The table below holds the surface energy and density of states near the Fermi level of 17 films with (001) faces, obtained from LDA calculations performed in SIESTA.

```
crystal         crystal structure    film  surface energy (J/m²)  DOS within 0.2 eV of the Fermi level (states/eV per atom)
PtMo(001)                    Pmma   4.9 Å                   2.72                                                      0.808
Co3Se4(001)                  C2/m   5.3 Å                   1.06                                                      0.987
ZrAg(001)                  P4/nmm   6.5 Å                   2.90                                                      2.054
Ni3Sn4(001)                  C2/m   5.1 Å                   1.26                                                      0.701
TaW2(001)                    Fmmm  20.2 Å                   3.78                                                      0.531
LiZn(001)                   Fd-3m   5.9 Å                   1.35                                                      0.372
Ni3Sn2Sb2(001)               C2/m   5.0 Å                   0.79                                                      0.592
Zn2Ni3Sn2(001)               C2/m   9.4 Å                   1.78                                                      0.544
Al2Ni(001)                   Immm   4.0 Å                   1.81                                                      0.723
CoSb2(001)                 P2_1/c   5.8 Å                   1.07                                                      0.693
WMo2(001)                    Fmmm   6.7 Å                   3.46                                                      0.956
NiSb2(001)                   Pnnm   5.8 Å                   1.31                                                      0.542
W2Mo(001)                    Fmmm  20.0 Å                   3.75                                                      0.619
MoB(001)                     Cmcm  10.7 Å                   4.10                                                      0.600
NiSi(001)                    Pnma   8.4 Å                   2.47                                                      0.486
ScS(001)                rock salt  10.3 Å                   0.82                                                      0.618
Ba2IrO4(001)               I4/mmm  19.6 Å                   0.67                                                      0.491
```

The density of states near the Fermi level and the surface energy show no clear relation in this table. A mean surface energy of 3.66 J/m² is found for the 3 crystals that contain tungsten, against 1.72 J/m² for all others. The density of states near the Fermi level of Ni3Sn2Sb2(001), 0.592 states/eV per atom, is close to that of MoB(001), 0.600 states/eV per atom. Their surface energies, 0.79 J/m² and 4.10 J/m², are not. At the extremes of surface energy lie MoB(001), with 4.10 J/m², and Ba2IrO4(001), with 0.67 J/m².